Below you will find 10 crystals that contain cobalt with their mean nearest-neighbour distance, bulk modulus and Young's modulus, all of them computed with MEAM in LAMMPS 22 Jul 2025.

| crystal | structure | mean nearest-neighbour distance (Å) | bulk modulus (GPa) | Young's modulus (GPa) |
|---|---|---|---|---|
| CoPt | C2/m | 2.62 | 229 | 191 |
| Co5Pd3 | Pm | 2.53 | 237 | 259 |
| Fe3CoNi8 | C2/m | 2.51 | 190 | 240 |
| CoCu4 | C2/m | 2.54 | 157 | 148 |
| MnFe2Co9 | P4/mmm | 2.51 | 204 | 211 |
| CoNi3 | Cu3Au type | 2.50 | 196 | 245 |
| Co3Cu4 | R-3m | 2.52 | 187 | 171 |
| CoCu5 | P2/m | 2.54 | 156 | 148 |
| Co2Cu | C2/m | 2.50 | 172 | 184 |
| Fe6Co | C2/m | 2.46 | 185 | 212 |

Crystals with a higher Young's modulus mostly have a higher bulk modulus as well. This does not hold for Fe3CoNi8 and CoPt. Although Fe3CoNi8 has a higher Young's modulus, 240 GPa against 191 GPa, its bulk modulus of 190 GPa is lower than the 229 GPa of CoPt. The 4 crystals that contain copper have a mean Young's modulus of 163 GPa, the others one of 226 GPa.